I ran PBE calculations in the unnamed plane-wave code for 13 crystals that contain aluminium, and the table gives their density and volume per atom. Mean atomic masses are taken from the formulas and are not calculated results.

```
crystal    structure  density (g/cm³)  mean atomic mass (u)  volume per atom (Å³)
Al2Cl2F       P6/mmm            1.341                  28.8                  35.6
Al5Cu         P4/mmm            3.543                  33.1                  15.5
Al4Cu           I4/m            3.688                  34.3                  15.4
BeAl2         P6_222            1.415                  21.0                  24.6
AlB5As6         P3m1            4.795                  44.2                  15.3
AlO         wurtzite            1.790                  21.5                  19.9
Al5P2           C2/c            2.684                  28.1                  17.4
Al8N7             Cm            3.069                  20.9                  11.3
Al5Ni3Pt2     P4/mmm            8.835                  70.1                  13.2
Al3P2         P4/mmm            2.789                  28.6                  17.0
AlPd4          P-3m1            9.904                  90.5                  15.2
Al5P2           Cmmm            2.536                  28.1                  18.4
Al2Si2C       P4/mmm            2.504                  24.4                  16.2
```

The volume per atom is largest for Al2Cl2F (35.6 Å³) and smallest for Al8N7 (11.3 Å³). Crystals with a higher density mostly have a smaller volume per atom. The tendency does not hold for AlB5As6 and Al8N7. With 4.795 g/cm³ against 3.069 g/cm³, AlB5As6 has the higher density, but its volume per atom, 15.3 Å³, is larger than that of Al8N7, 11.3 Å³. The mean atomic mass of AlB5As6 is 44.2 u, while that of Al8N7 is 20.9 u. This difference is why AlB5As6 is denser despite its larger volume per atom, because density is mean atomic mass divided by volume per atom. Al5P2 (C2/c) and Al2Si2C likewise do not follow the tendency. With 2.684 g/cm³ against 2.504 g/cm³, Al5P2 (C2/c) has the higher density, while its volume per atom, 17.4 Å³, is larger than the 16.2 Å³ of Al2Si2C. Al5P2 (C2/c) is the denser of the two even though its volume per atom is larger. Its atoms are heavier on average, 28.1 u against 24.4 u for Al2Si2C, and since density is mean atomic mass over volume per atom, this is what decides it.